**Shear modulus, volume per atom, bulk modulus and density for a set of crystals of four elements**

For 6 crystals of four elements, the table gives shear modulus, volume per atom, bulk modulus and density. The values come from vdW-DF3-opt1 calculations that I run in Quantum ESPRESSO. Whether all of these crystals can be made is not something these calculations show, and some exist only on paper.

| crystal | shear modulus (GPa) | volume per atom (Å³) | bulk modulus (GPa) | density (g/cm³) |
|---|---|---|---|---|
| SrMg2AsP (P3m1) | 40.50 | 23.7 | 55 | 3.396 |
| CaMg2AsP (P3m1) | 41.39 | 22.0 | 57 | 2.935 |
| LaMgNO (P4/mmm) | 72.47 | 15.2 | 126 | 5.271 |
| Ba2TiSnO6 (Fm-3m) | 104.59 | 13.4 | 164 | 6.662 |
| HfMnIrGe (F-43m) | 71.73 | 14.5 | 217 | 14.233 |
| TiMnIrGe (F-43m) | 102.12 | 13.2 | 238 | 11.566 |

As a rule, though not a strict one, a crystal with a higher shear modulus has a smaller volume per atom. Against this tendency, LaMgNO has a higher shear modulus than HfMnIrGe (72.47 GPa against 71.73 GPa) and yet a larger volume per atom (15.2 Å³ against 14.5 Å³). The shear modulus ranges from 40.50 GPa for SrMg2AsP up to 104.59 GPa for Ba2TiSnO6.